Elastic constant C44 and isotopically pure lattice thermal conductivity at 300 K of crystals that contain mercury

Below are 11 crystals that contain mercury. For each, the table gives elastic constant C44 and isotopically pure lattice thermal conductivity at 300 K, calculated with PBEsol in VASP 6.6.1.

```
crystal       structure  C44 (GPa)  lattice thermal conductivity at 300 K, single isotopes (W/(m K))
Mg3HgS4           P-4m2         26                                                               4.0
Cu2HgGeTe4        I-42m         30                                                               3.1
Ga2HgS4             I-4         33                                                               3.1
BeHgS2             P3m1         29                                                               2.7
Cd2HgTe3           P3m1         12                                                               2.4
Zn2HgTe3          I-4m2         27                                                               2.4
Cd2HgSe3           P3m1         13                                                               2.3
HgCdTe2           P-4m2         20                                                               2.0
MgCdHgTe3          P3m1         11                                                               2.0
HgS         zinc blende         24                                                               1.7
K4HgP2             R-3m          6                                                               1.2
```

- Compare the two ends. Mg3HgS4 shows the highest isotopically pure lattice thermal conductivity at 300 K, 4.0 W/(m K). K4HgP2 shows the lowest isotopically pure lattice thermal conductivity at 300 K, 1.2 W/(m K).
- Elastic constant C44 and isotopically pure lattice thermal conductivity at 300 K tend to move together. Where the elastic constant C44 is higher, the isotopically pure lattice thermal conductivity at 300 K is mostly higher.
- Not every crystal fits. HgS has a higher elastic constant C44 than Cd2HgTe3 (24 GPa against 12 GPa), but a lower isotopically pure lattice thermal conductivity at 300 K (1.7 W/(m K) against 2.4 W/(m K)).
- Split the table in two. The 4 crystals that contain sulfur average 2.9 W/(m K) in isotopically pure lattice thermal conductivity at 300 K, the others 2.2 W/(m K).